Computed values of net spin moment per atom and band gap for crystals that contain sodium

For 7 crystals that contain sodium, the net spin moment per atom and band gap were calculated with LDA using CP2K. The results are collected in the following table. The crystal structures were relaxed beforehand with r2SCAN. The column for mean atomic mass requires no calculation of the kind described above. It is determined by the formula.

| crystal | structure | net moment per atom (μB) | band gap (eV) | mean atomic mass (u) |
|---|---|---|---|---|
| NaNiO2 | C2/m | 0.250 | 0.0 | 28 |
| Na2CoF6 | Fm-3m | 0.111 | 0.0 | 24 |
| Na3Ti2CoO6 | C2/m | 0.167 | 0.6 | 27 |
| Na3CrI6 | P-31c | 0.300 | 1.2 | 88 |
| Na3CrBr6 | P-31c | 0.300 | 1.5 | 60 |
| NaMnPO4 | Pnma | 0.714 | 2.1 | 25 |
| Na3CrF6 | P-31c | 0.300 | 2.3 | 23 |

The largest net spin moment per atom in the table belongs to NaMnPO4, at 0.714 μB. The smallest belongs to Na2CoF6, at 0.111 μB. Crystals with a larger net spin moment per atom tend to have a larger band gap as well. The tendency does not hold for NaNiO2 and Na3Ti2CoO6. Although the net spin moment per atom of NaNiO2 is larger (0.250 μB, compared with 0.167 μB), its band gap of 0.0 eV is smaller than the 0.6 eV of Na3Ti2CoO6.